# Table of volume per atom and elastic constant C44 for crystals of space group P-3m1

This table holds calculated values for 10 crystals of space group P-3m1. It gives their volume per atom and elastic constant C44. PET-OMat-S in UPET 0.3.1 was used.

| crystal | volume per atom (Å³) | C44 (GPa) |
|---|---|---|
| CrMoN2 | 9.3 | 246.30 |
| HfTi2C3 | 11.0 | 169.74 |
| TiTa2CN2 | 10.6 | 163.84 |
| Hf4Cr2CN | 15.6 | 59.75 |
| Ge3SeS2 | 21.0 | 52.32 |
| MnFeTe2 | 19.4 | 44.80 |
| Pb3SeS2 | 28.0 | 39.35 |
| NaLi2LaSb2 | 24.8 | 31.73 |
| Cs2BaHfS4 | 31.2 | 11.67 |
| In2Au9Sn | 19.2 | 0.70 |

The elastic constant C44 and the volume per atom tend to move in opposite directions. A higher elastic constant C44 mostly goes with a smaller volume per atom. The tendency does not hold for Pb3SeS2 and In2Au9Sn. The elastic constant C44 of Pb3SeS2 is higher (39.35 GPa, against 0.70 GPa for In2Au9Sn). Its volume per atom is larger (28.0 Å³, against 19.2 Å³). Split the table into the 3 crystals that contain sulfur and the rest. The mean volume per atom is 26.7 Å³ for the first group and 15.7 Å³ for the second.